# Calculated density and mean nearest-neighbour distance of crystals of space group P6_3mc that contain germanium

I calculated the density and mean nearest-neighbour distance of 11 crystals of space group P6_3mc that contain germanium with PBE, running VASP 6.6.1, and set out the values in the table below.

```
crystal  density (g/cm³)  mean nearest-neighbour distance (Å)
LuCdGe               9.2                                2.884
ScCdGe               6.3                                2.842
LaAuGe               9.4                                2.821
YAuGe                9.4                                2.764
LuAuGe              12.0                                2.750
LiYGe                4.6                                2.727
NbTlGe2              8.4                                2.704
ScAuGe               9.1                                2.699
SiGe3                4.5                                2.448
GeSiC2               4.6                                1.915
GeSnO4               2.8                                1.768
```

- No crystal in the table exceeds LuCdGe in mean nearest-neighbour distance (2.884 Å), and none falls below GeSnO4 (1.768 Å).
- Looking down the table, I see that the crystals with a higher density mostly show a larger mean nearest-neighbour distance too.
- I note an exception in LuAuGe and LuCdGe. Although LuAuGe has a higher density (12.0 g/cm³) than LuCdGe (9.2 g/cm³), its mean nearest-neighbour distance of 2.750 Å is smaller than the 2.884 Å found for LuCdGe.